### Results for crystals that contain hafnium: formation energy, mean nearest-neighbour distance and density of states near the Fermi level

The following table summarises the formation energy, mean nearest-neighbour distance and density of states near the Fermi level obtained so far for 10 crystals that contain hafnium. Every value comes from a calculation with r2SCAN, run in VASP.

| crystal | formation energy (eV/atom) | mean nearest-neighbour distance (Å) | DOS within 0.2 eV of the Fermi level (states/eV per atom) |
|---|---|---|---|
| Sr2HfTaO6 (I4/m) | -3.423 | 2.1536 | 0.2 |
| Hf3Nb2N5 (C2/m) | -1.706 | 2.2036 | 0.3 |
| HfVMo2N4 (Pmm2) | -0.987 | 2.1229 | 0.3 |
| HfTaN (P4/nmm) | -0.830 | 2.1947 | 0.4 |
| HfWMo2N4 (C2/m) | -0.742 | 2.1828 | 0.3 |
| HfTi2IrSi4 (Pm) | -0.649 | 2.4974 | 0.5 |
| HfB (rock salt) | -0.472 | 2.4119 | 0.5 |
| HfPdGe (P4/nmm) | -0.317 | 2.6369 | 0.7 |
| Hf5Cd (P-62m) | 0.043 | 3.1050 | 0.7 |
| Hf3Ge2PbC2 (Cmm2) | 0.088 | 2.2839 | 0.5 |

On the whole, crystals with a higher formation energy also tend to have a higher density of states near the Fermi level, although the trend is not without exceptions. The comparison between Hf3Ge2PbC2 and HfPdGe runs the other way. Although the formation energy of Hf3Ge2PbC2 is higher, at 0.088 eV/atom against -0.317 eV/atom, its density of states near the Fermi level is lower, at 0.5 states/eV per atom against 0.7 states/eV per atom. The formation energy ranges from -3.423 eV/atom for Sr2HfTaO6 up to 0.088 eV/atom for Hf3Ge2PbC2.